Listed here are 8 point defects in crystals that contain nitrogen with their distance to the site's neighbours and change in volume per atom, each obtained from a PET-OMat-S calculation in UPET.

| crystal | crystal structure | defect | mean distance to neighbours (Å) | change in volume (%) |
|---|---|---|---|---|
| ZrHf4N5 | Immm | 10% O | 2.35 | 0.237 |
| Zr2Hf3N5 | C2/m | 20% O | 2.35 | 0.410 |
| HfMoCN | P3m1 | Sn-doped, cell of 36 atoms | 2.46 | 0.843 |
| Al3Ga3PN5 | P3m1 | Zn-doped, cell of 36 atoms | 2.10 | 0.915 |
| Y2Sc2In3N7 | Imm2 | 14.3% C | 2.38 | 1.457 |
| Mg3BN3 | P6_3/mmc | Se-doped, cell of 56 atoms | 2.44 | 3.407 |
| Al3B4N7 | R3m | 14.3% C | 1.94 | 3.651 |
| HfTiN2 | P4/mmm | 25% P | 2.37 | 14.026 |

For change in volume per atom, the range runs from 0.237 % for ZrHf4N5 with 10% O up to 14.026 % for HfTiN2 with 25% P. As far as this table goes, knowing the distance to the site's neighbours says little about the change in volume per atom. For Zr2Hf3N5 with 20% O and HfTiN2 with 25% P, the distance to the site's neighbours is about the same (2.35 Å, 2.37 Å), while the change in volume per atom differs clearly (0.410 %, 14.026 %).